## Table of minimum direct gap and ionisation energy for films with (010) faces

Below are minimum direct gap and ionisation energy of 11 films with (010) faces, all computed with HSEsol using VASP 6.6.1. All crystal structures had been relaxed with PBE before these calculations.

| crystal | crystal structure | film | minimum direct gap (eV) | ionisation energy (eV) |
|---|---|---|---|---|
| GaInSbAs(010) | Pmm2 | 11.0 Å | 0.7 | 4.850 |
| Ge3TeSeS(010) | Cm | 10.0 Å | 1.1 | 5.354 |
| NaCuO2(010) | C2/m | 8.3 Å | 1.5 | 4.860 |
| SnS(010) | Pnma | 8.0 Å | 1.7 | 5.528 |
| Al2InAs3(010) | Imm2 | 18.7 Å | 1.8 | 5.590 |
| SiGe(010) | Cm | 6.0 Å, H-capped | 2.1 | 5.218 |
| Al5SbAs3P(010) | Imm2 | 4.1 Å | 2.1 | 5.565 |
| BiSeI(010) | Pnma | 8.4 Å | 2.6 | 6.380 |
| TiO2(010) | Pbca | 9.3 Å | 4.1 | 9.031 |
| TiSiO4(010) | Pmn2_1 | 9.0 Å | 4.8 | 8.845 |
| CaTi2O5(010) | Pmmn | 17.6 Å | 4.9 | 7.838 |

Where the minimum direct gap is larger, the ionisation energy is usually higher too. An exception: SiGe(010) has the larger minimum direct gap (2.1 eV against 1.7 eV for SnS(010)) but a lower ionisation energy (5.218 eV against 5.528 eV).